# Density of states near the Fermi level and work function of films that contain tantalum

Calculated values (WC, GPAW) of the density of states near the Fermi level and work function are listed for 6 films that contain tantalum. Structures: relaxed with r2SCAN before these calculations.

| crystal | crystal structure | film | DOS within 0.2 eV of the Fermi level (states/eV per atom) | work function (eV) |
|---|---|---|---|---|
| TaRu3(111) | Cu3Au type | 8.9 Å | 1.07 | 4.82 |
| TiTaC(11-20) | P3m1 | 7.6 Å | 0.77 | 3.44 |
| Zr2TaGe2(100) | P4/mbm | 10.4 Å | 0.86 | 3.82 |
| TaN(11-20) | WC type | 13.2 Å | 0.37 | 4.49 |
| TaAg(001) | P4/nmm | 12.1 Å | 1.28 | 4.66 |
| Ta2W2Mo(010) | Cm | 4.5 Å | 1.19 | 4.65 |

The work function tends to be larger where the density of states near the Fermi level is higher. An exception: the density of states near the Fermi level of TiTaC(11-20) is higher than that of TaN(11-20) (0.77 states/eV per atom against 0.37 states/eV per atom), but its work function is smaller (3.44 eV against 4.49 eV).